Runs with PBEsol in Quantum ESPRESSO give the effective electron mass and mean nearest-neighbour distance of 16 crystals that contain lead shown below. The formula alone fixes the mean atomic mass, so no calculation enters that column.

| crystal | structure | mean atomic mass (u) | electron mass (mₑ) | mean nearest-neighbour distance (Å) |
|---|---|---|---|---|
| Pb5Te2S3 | R-3m | 138.7 | 0.1 | 3.0317 |
| CdPbSe2 | P3m1 | 119.4 | 0.3 | 2.7049 |
| CsPbIBrCl | Pmmm | 116.5 | 0.2 | 3.1500 |
| BaCa2PbBiSbS | I4mm | 112.5 | 0.3 | 2.9012 |
| Cs2Pb2Br5Cl | Fmm2 | 111.5 | 0.2 | 3.0358 |
| BaPb2S3 | P-3m1 | 108.0 | 0.2 | 3.0086 |
| K4PbTe3 | I4/mcm | 93.3 | 0.1 | 3.2471 |
| SrHf2PbS6 | Amm2 | 84.4 | 0.4 | 2.5771 |
| PbF2 | P4_12_12 | 81.7 | 0.7 | 2.3240 |
| Sr3PbS4 | Pm-3m | 74.8 | 0.2 | 2.9739 |
| BaSn2PbO6 | Pmm2 | 67.8 | 0.2 | 2.1777 |
| Sr2HfPbO6 | Fm-3m | 65.7 | 0.3 | 2.2230 |
| BaZr2PbO6 | Pmm2 | 62.3 | 0.7 | 2.1796 |
| SrHfTiPbO6 | Pmmm | 61.7 | 0.7 | 2.1366 |
| PbSbAsO6 | P312 | 55.5 | 0.4 | 1.9645 |
| HfSi3PbO9 | P-6c2 | 43.9 | 1.6 | 1.7315 |

A higher mean atomic mass mostly goes with a larger mean nearest-neighbour distance. Compare CdPbSe2 with K4PbTe3: the mean atomic mass of CdPbSe2 is higher at 119.4 u (against 93.3 u), but its mean nearest-neighbour distance of 2.7049 Å is smaller than the 3.2471 Å of K4PbTe3. Of all entries, HfSi3PbO9 shows the smallest mean nearest-neighbour distance, 1.7315 Å, and K4PbTe3 the largest mean nearest-neighbour distance, 3.2471 Å.